The following table gives 13 crystals of space group Cmc2_1 together with their formation energy and band gap, as obtained from PBEsol calculations run in Quantum ESPRESSO.

```
crystal	formation energy (eV/atom)	band gap (eV)
Cu2AuCl3	-0.267	0.31
WP2	-0.485	0.00
Na2Se3	-0.648	0.49
BaSrZnP2	-0.956	0.55
Na6ZnSe2S2	-1.024	1.79
ScB2N3	-1.151	0.70
Ti2SeN2	-1.232	0.85
GeSb2O5	-1.428	2.20
Na2FeO3	-1.468	0.24
ScAl2N3	-1.572	2.82
Li2FeO3	-1.661	0.28
Zr3N2O3	-2.681	2.78
Sc2NbO5	-3.211	0.00
```

It helps to split the table in two. Of the crystals, 4 contain nitrogen, and their mean band gap is 1.79 eV, whereas the other crystals have a mean of 0.65 eV. The band gap and the formation energy seem to vary independently in this set of crystals, with no clear pattern linking them.